## Computed change in volume per atom and distance to the site's neighbours of selected point defects in crystals that contain cobalt

Listed are 16 point defects in crystals that contain cobalt together with their change in volume per atom and distance to the site's neighbours. The values were calculated in UPET 0.3.1 with PET-OMat-S.

| crystal | crystal structure | defect | change in volume (%) | mean distance to neighbours (Å) |
|---|---|---|---|---|
| CoGe | P2_13 | Al-doped, cell of 32 atoms | -0.501 | 2.658 |
| MnCo2Si | Heusler | As-doped, cell of 32 atoms | 0.970 | 2.463 |
| Al7Co | P2/m | Cu-doped, cell of 32 atoms | -0.987 | 2.796 |
| CoNiSi4 | R-3m | Ru-doped, cell of 24 atoms | 3.089 | 2.404 |
| TiCoMo | Ima2 | Ni-doped, cell of 24 atoms | 0.109 | 2.526 |
| Zr4Co7Ge6 | Im-3m | Hf-doped, cell of 34 atoms | -0.224 | 2.801 |
| LiCoAs | P4/nmm | 25% Ga | 0.828 | 2.682 |
| CoNiB2 | C2/m | Mn-doped, cell of 24 atoms | 0.081 | 2.114 |
| Fe3Co4Ni5 | Pmmm | 10% Ga | 1.275 | 2.534 |
| NbCo2 | cubic Laves | V-doped, cell of 24 atoms | -0.883 | 2.776 |
| Co2Ag | CdI2 type | 25% Au | 9.888 | 2.812 |
| Co3Rh3Ru2 | P3m1 | 8.33% Zn | -0.028 | 2.652 |
| Al2Co | P-3m1 | 12.5% Zn | 1.063 | 2.672 |
| CoSn2 | I4/mcm | 25% Sb | 0.701 | 3.177 |
| Co2NiIr | P3m1 | 12.5% Fe | 0.210 | 2.548 |
| CsCoCl3 | P6_3/mmc | Ga-doped, cell of 30 atoms | 0.401 | 2.392 |

The largest change in volume per atom in the table belongs to Co2Ag with 25% Au (9.888 %), the smallest to Cu-doped Al7Co (-0.987 %). For this set of crystals, knowing the change in volume per atom gives little indication of the distance to the site's neighbours.